For 6 films that contain selenium, I computed the electron affinity, minimum direct gap and ionisation energy with SIESTA at the PBEsol+D3(BJ) level, and the results are collected in the following table. All structures had first been relaxed using PBEsol.

| crystal | crystal structure | film | electron affinity (eV) | minimum direct gap (eV) | ionisation energy (eV) |
|---|---|---|---|---|---|
| Cd2SeS(010) | Pmc2_1 | 21.9 Å | 4.60 | 1.1 | 5.68 |
| Zn3Hg3Se4S2(100) | – | 11 Å, S at the surface | 4.36 | 1.2 | 5.53 |
| ZnHgSe2(100) | – | 11 Å, Se at the surface | 4.32 | 1.1 | 5.41 |
| Zn3Hg3Te2Se4(100) | – | 11 Å, Te at the surface | 4.13 | 0.7 | 4.79 |
| ZnCd3Se4(010) | Cm | 6.3 Å | 3.74 | 2.1 | 5.81 |
| Na3AlGeSe(010) | Ima2 | 6.9 Å | 1.52 | 0.9 | 2.24 |

A larger minimum direct gap usually goes together with a higher ionisation energy in this table. Compared with Cd2SeS(010), Zn3Hg3Se4S2(100) has a larger minimum direct gap, 1.2 eV against 1.1 eV. Its ionisation energy, however, is lower: 5.53 eV for Zn3Hg3Se4S2(100) and 5.68 eV for Cd2SeS(010). At 5.81 eV, the ionisation energy of ZnCd3Se4(010) is the highest in the set. The lowest ionisation energy belongs to Na3AlGeSe(010), with 2.24 eV.